### Crystals that contain tin, maximum zone-centre phonon frequency without LO shift and refractive index

I ran PBE+D3(BJ) calculations in the unnamed plane-wave code for 6 crystals that contain tin, and the table collects their maximum zone-centre phonon frequency without LO shift and refractive index.

| crystal | structure | max. phonon at Γ, no LO shift (cm⁻¹) | long-wavelength refractive index |
|---|---|---|---|
| SnF4 | I4/mmm | 650 | 1.565 |
| SiSnS4 | P-4m2 | 578 | 2.440 |
| BaSnF4 | P4/nmm | 437 | 1.778 |
| SnCl4 | C2/c | 354 | 1.858 |
| PtSnS4 | P3m1 | 352 | 3.299 |
| SnS2 | CdI2 type | 333 | 2.849 |

Sorting by maximum zone-centre phonon frequency without LO shift puts the crystals roughly, but not exactly, in order of falling refractive index. One exception is SiSnS4: its maximum zone-centre phonon frequency without LO shift is higher than that of BaSnF4 (578 cm⁻¹ against 437 cm⁻¹), yet its refractive index is higher (2.440 against 1.778). The maximum zone-centre phonon frequency without LO shift hardly separates SnCl4 (354 cm⁻¹) from PtSnS4 (352 cm⁻¹). The refractive index does: 1.858 against 3.299.